Density of states near the Fermi level and volume per atom in crystals of three elements

Here we compare 12 crystals of three elements. We calculate their density of states near the Fermi level and volume per atom with r2SCAN, using the unnamed code.

\begin{tabular}{lrrr}
\hline
crystal & structure & DOS within 0.2 eV of the Fermi level (states/eV per atom) & volume per atom (Å³) \\
\hline
Ga2SbAs & R3m & 0.01 & 25.8 \\
Ga2SbP & R3m & 0.02 & 24.4 \\
Si2SnPb5 & P3m1 & 0.19 & 34.9 \\
LaAu2Si2 & I4/mmm & 0.26 & 19.6 \\
ThCr2B6 & Immm & 0.32 & 9.4 \\
Nb4GeC3 & P-43m & 0.42 & 16.3 \\
Ni3Pd3Sn2 & Pmm2 & 0.54 & 14.4 \\
Mn3AlIr4 & Im-3m & 0.62 & 13.8 \\
Ta5CoMo4 & P4/mmm & 0.65 & 16.2 \\
HfTaCu2 & P-6m2 & 0.79 & 16.0 \\
HfCuN2 & P3m1 & 0.88 & 11.7 \\
Ti3Cu2Mo & P4/mmm & 1.14 & 14.8 \\
\hline
\end{tabular}

The volume per atom and the density of states near the Fermi level mostly move in opposite directions in this table. Compare HfTaCu2 and ThCr2B6. The volume per atom of HfTaCu2 is larger, 16.0 Å³ against 9.4 Å³, but its density of states near the Fermi level is higher: 0.79 states/eV per atom against 0.32 states/eV per atom. Of all entries, Si2SnPb5 shows the largest volume per atom (34.9 Å³), while ThCr2B6 shows the smallest volume per atom (9.4 Å³).